Calculations with PBE+D3 in VASP give the band gaps of the 10 crystals that contain sulfur listed in the table below. The crystal structures had been relaxed beforehand with another method, PBEsol. The mean atomic mass needs no calculation of this kind, since the formula determines it.

<table>
<tr><th>crystal</th><th>mean atomic mass (u)</th><th>band gap (eV)</th></tr>
<tr><td>Cd4Hg4Te3Se4S (R3m)</td><td>123.9</td><td>0.000</td></tr>
<tr><td>Cd2Hg2TeSe2S (Pm)</td><td>118.0</td><td>0.000</td></tr>
<tr><td>Cd4Hg4TeSe4S3 (R3m)</td><td>112.0</td><td>0.000</td></tr>
<tr><td>CdHgSeS (R3m)</td><td>106.0</td><td>0.000</td></tr>
<tr><td>Cd2HgSeS2 (P3m1)</td><td>94.8</td><td>0.232</td></tr>
<tr><td>Zn4Se3S (Cm)</td><td>66.3</td><td>1.514</td></tr>
<tr><td>SnS2 (Fd-3m)</td><td>60.9</td><td>1.161</td></tr>
<tr><td>Zn5CdS6 (P3m1)</td><td>52.6</td><td>1.745</td></tr>
<tr><td>ZnS (wurtzite)</td><td>48.7</td><td>2.313</td></tr>
<tr><td>AlInS3 (R3c)</td><td>47.6</td><td>1.673</td></tr>
</table>

On the whole, the mean atomic mass is lower where the band gap is larger. This is a tendency, not a strict law. The tendency does not hold for Zn4Se3S and SnS2. Here the crystal with the larger band gap, Zn4Se3S (1.514 eV against 1.161 eV), has the higher mean atomic mass: 66.3 u against 60.9 u. It is useful to split the table. The 5 crystals that contain mercury average 0.046 eV in band gap, while the others average 1.681 eV.